I calculated the density, volume per atom and band gap of 11 crystals of space group Fm-3m with r2SCAN. The program used was GPAW. The results are collected in the table.

```
crystal    density (g/cm³)  volume per atom (Å³)  band gap (eV)
Cs2TiCl6             3.195                30.399            2.6
Cs3BiCl6             3.267                41.704            4.4
Na2LiInF6            3.605                12.978            5.9
Rb3Bi                4.247                45.494            0.6
K2TaBr6              4.281                31.829            0.0
Ba2MgMoO6            6.109                13.344            2.5
Ba2ZrTiO6            6.139                13.788            2.8
BaSrPb6              9.436                32.295            0.0
Ag3Sn                9.644                19.040            0.0
Rh7W                13.310                14.101            0.0
LiPt7               19.110                14.908            0.0
```

When the density is higher, the band gap is usually smaller. The trend does not hold for Ba2ZrTiO6 and Rb3Bi. Ba2ZrTiO6 has a density of 6.139 g/cm³, while Rb3Bi has 4.247 g/cm³. However, Ba2ZrTiO6 has a band gap of 2.8 eV, which is larger than the 0.6 eV of Rb3Bi. Likewise, Na2LiInF6 and Cs2TiCl6 go against the tendency. The density is higher for Na2LiInF6 (3.605 g/cm³) than for Cs2TiCl6 (3.195 g/cm³). The band gap of Na2LiInF6 (5.9 eV) is nevertheless larger than that of Cs2TiCl6 (2.6 eV). These results do not prove that the crystals can be made. Some of the crystals exist only on paper.